This data set lists the gap between filled and empty levels and maximum atomic spin moment of 13 point defects in crystals that contain indium. All values were calculated with HSEsol in the unnamed plane-wave code. Before these calculations, all geometries had been optimised using r2SCAN.

```
crystal       crystal structure                             defect  gap between filled and empty levels (eV)  max. spin moment of an atom (μB)
YGaIn2N4                     Cm       Ga vacancy, cell of 31 atoms                                       1.0                             0.627
Y2ScInN4                     Cm                             25% Ba                                       0.5                             0.435
AlGaIn2As2P2               Fmm2         Fe-doped, cell of 32 atoms                                       0.8                             3.692
Sc2GaIn2N5                   Cm   N interstitial, cell of 31 atoms                                       1.6                             0.201
ScInN2                   Pmn2_1       Sc vacancy, cell of 31 atoms                                       0.7                             0.702
In2Ge2O7                  Fd-3m         Bi-doped, cell of 44 atoms                                       0.5                             0.184
YScInN3                    I4mm          C-doped, cell of 30 atoms                                       0.7                             0.550
ScInSi2O7                    C2  In interstitial, cell of 34 atoms                                       1.1                             0.075
Ga3InAs4                  P-43m  As interstitial, cell of 33 atoms                                       0.3                             0.144
InP                    wurtzite         Pb-doped, cell of 36 atoms                                       0.0                             0.093
In2O3                      R-3c         As-doped, cell of 40 atoms                                       1.0                             0.390
Al5In3N8                     Pm         Ti-doped, cell of 32 atoms                                       0.4                             0.660
InGaZnO4                    R3m         Hg-doped, cell of 28 atoms                                       1.0                             0.282
```

The N interstitial in Sc2GaIn2N5 has the largest gap between filled and empty levels of all entries, at 1.6 eV. At the other end is Pb-doped InP, with 0.0 eV. Within this table, maximum atomic spin moment and gap between filled and empty levels show no clear relationship.